Crystals of space group Pm that contain sulfur: mean nearest-neighbour distance, density, bulk modulus and shear modulus

We calculated the mean nearest-neighbour distance, density, bulk modulus and shear modulus of 9 crystals of space group Pm that contain sulfur with Stillinger-Weber, using LAMMPS. The table shows the results.

<table>
<tr><th>crystal</th><th>mean nearest-neighbour distance (Å)</th><th>density (g/cm³)</th><th>bulk modulus (GPa)</th><th>shear modulus (GPa)</th></tr>
<tr><td>Cd2Hg2Se3S</td><td>2.58</td><td>6.840</td><td>55</td><td>26</td></tr>
<tr><td>Zn2Hg4Te3S3</td><td>2.53</td><td>7.205</td><td>61</td><td>20</td></tr>
<tr><td>Cd4Hg4SeS7</td><td>2.53</td><td>6.371</td><td>63</td><td>31</td></tr>
<tr><td>ZnCdHg2S4</td><td>2.44</td><td>6.210</td><td>67</td><td>27</td></tr>
<tr><td>Zn7HgSe7S</td><td>2.44</td><td>5.601</td><td>69</td><td>29</td></tr>
<tr><td>Zn2Cd2SeS3</td><td>2.42</td><td>4.813</td><td>70</td><td>34</td></tr>
<tr><td>Zn7HgSeS7</td><td>2.36</td><td>4.769</td><td>82</td><td>28</td></tr>
<tr><td>Zn2CdHgS4</td><td>2.39</td><td>5.338</td><td>83</td><td>33</td></tr>
<tr><td>Zn8Cd2TeSeS8</td><td>2.38</td><td>4.575</td><td>86</td><td>36</td></tr>
</table>

Crystals with a higher bulk modulus mostly have a higher shear modulus as well. Compared with Cd4Hg4SeS7, Zn7HgSeS7 has a higher bulk modulus (82 GPa against 63 GPa) but a lower shear modulus (28 GPa against 31 GPa), which runs against the trend. Zn8Cd2TeSeS8 has the highest shear modulus in the table, 36 GPa, and Zn2Hg4Te3S3 has the lowest, 20 GPa.

Whether all of these crystals can be made is not shown by the calculations, and some exist only on paper.